A table of elastic constant C12, band gap, elastic constant C44 and shear modulus for crystals of two elements

Using PBEsol+D3 in SIESTA 5.4.2, we obtained the elastic constant C12, band gap, elastic constant C44 and shear modulus of 15 crystals of two elements. The table shows them.

```
crystal              C12 (GPa)  band gap (eV)  C44 (GPa)  shear modulus (GPa)
Si3N4 (I-43d)            196.9            3.9        212                145.6
AlN (zinc blende)        159.7            3.2        179                118.3
AlN (rock salt)          154.2            4.6        316                244.5
ZnO (P4_2/mnm)           121.3            1.0         32                 28.4
MgO (zinc blende)        109.2            3.4         75                 39.5
AlP (zinc blende)         67.5            1.4         59                 45.1
InSb (zinc blende)        36.4            0.0         27                 20.5
MgTe (wurtzite)           34.6            2.6          9                 10.3
InSe (P6_3/mmc)           24.4            0.3         10                 15.4
Li2S (antifluorite)       23.1            3.3         36                 35.5
InTe (P6_3/mmc)           20.4            0.2         13                 15.7
MgBr2 (CdI2 type)         18.7            4.4         10                 15.5
MgCl2 (CdI2 type)         18.7            5.5          8                 15.3
NaH (rock salt)           10.7            3.7         23                 21.1
KH (rock salt)             5.3            3.2          9                 10.9
```

- For shear modulus, AlN (rock salt) stands at the top with 244.5 GPa. MgTe stands at the bottom with 10.3 GPa.
- Elastic constant C44 and shear modulus mostly rise together. A higher elastic constant C44 usually comes with a higher shear modulus.
- MgTe and MgCl2 go against this trend. The elastic constant C44 of MgTe is higher (9 GPa against 8 GPa). Yet its shear modulus is lower: 10.3 GPa against 15.3 GPa.

PBEsol+D3 band gaps are usually lower than experimental ones.